### Density of states near the Fermi level and volume per atom computed for crystals that contain calcium

For 14 crystals that contain calcium, the density of states near the Fermi level and volume per atom were calculated with PBE in VASP 6.6.1 and are given in the table. Values of the mean atomic mass derive from the formula rather than from the calculations.

```
crystal              DOS within 0.2 eV of the Fermi level (states/eV per atom)  mean atomic mass (u)  volume per atom (Å³)
CaMn2O3 (Cmmm)                                                             0.4                  33.0                  12.4
BaCaAl8 (Cmmm)                                                             0.3                  39.3                  22.5
Ca2RuSnO6 (P4/mmm)                                                         0.3                  39.6                  12.8
CaEuAl8 (Cmmm)                                                             0.3                  40.8                  21.2
SrCaCd2O4 (P4/mmm)                                                         0.1                  52.1                  15.7
Ca2InN (Cmcm)                                                              0.3                  52.2                  22.5
Ca6GaAu (C2/m)                                                             1.0                  63.4                  33.3
Ca2ZnSn (Amm2)                                                             0.6                  66.1                  28.7
Ba3CaN2O (P4/mmm)                                                          0.7                  70.9                  24.9
CaPd2As2 (I4/mmm)                                                          0.4                  80.6                  19.5
CaCu2PbSe4 (P4/mmm)                                                        0.3                  86.3                  24.0
CaOsSe3 (I4/mcm)                                                           0.6                  93.4                  22.9
CaAu2Si2 (I4/mmm)                                                          0.3                  98.0                  19.3
Ca2Hg3Si (R-3m)                                                            0.5                 118.3                  24.4
```

A volume per atom of 33.3 Å³ is calculated for Ca6GaAu, the largest value in the table. The smallest, 12.4 Å³, belongs to CaMn2O3. A tendency is seen for the density of states near the Fermi level to be higher in crystals whose volume per atom is larger. An exception is BaCaAl8: its volume per atom is larger than that of CaMn2O3 (22.5 Å³ against 12.4 Å³), yet its density of states near the Fermi level is lower (0.3 states/eV per atom against 0.4 states/eV per atom). The 4 crystals that contain oxygen have a mean volume per atom of 16.4 Å³, the others one of 23.8 Å³.